Films with (100) faces: density of states near the Fermi level and work function

The following table gives density of states near the Fermi level and work function for 10 films with (100) faces. Each value is a calculated one. The method is PBEsol, and the program is GPAW 26.7.0.

| crystal | crystal structure | film | DOS within 0.2 eV of the Fermi level (states/eV per atom) | work function (eV) |
|---|---|---|---|---|
| W2SO3(100) | – | 10 Å, S at the surface | 0.4 | 4.74 |
| Mg3ZnCu2O6(100) | – | 13 Å, Cu at the surface | 0.4 | 5.43 |
| TiMoSi3Ge(100) | C2 | 4.1 Å | 0.5 | 4.67 |
| Os3Sb4As2(100) | – | 9 Å, As at the surface | 0.6 | 4.91 |
| NbMo(100) | P2/m | 3.7 Å | 1.2 | 3.88 |
| AlCu3(100) | Pmmn | 8.3 Å | 0.4 | 4.88 |
| TiNiGe2(100) | Pmn2_1 | 7.8 Å | 0.6 | 4.37 |
| InAu2Sb(100) | Pmmn | 4.4 Å | 0.8 | 4.33 |
| TaNb(100) | Cmmm | 9.8 Å | 0.9 | 3.73 |
| IrRu3(100) | Imm2 | 6.7 Å | 1.3 | 4.64 |

The work function ranges from 3.73 eV for TaNb(100) to 5.43 eV for Mg3ZnCu2O6(100). The density of states near the Fermi level and the work function tend to move in opposite directions. A higher density of states near the Fermi level usually goes with a smaller work function. Os3Sb4As2(100) and W2SO3(100) go against this trend. Os3Sb4As2(100) has the higher density of states near the Fermi level of the two, 0.6 states/eV per atom against 0.4 states/eV per atom. Yet its work function is larger: 4.91 eV against 4.74 eV.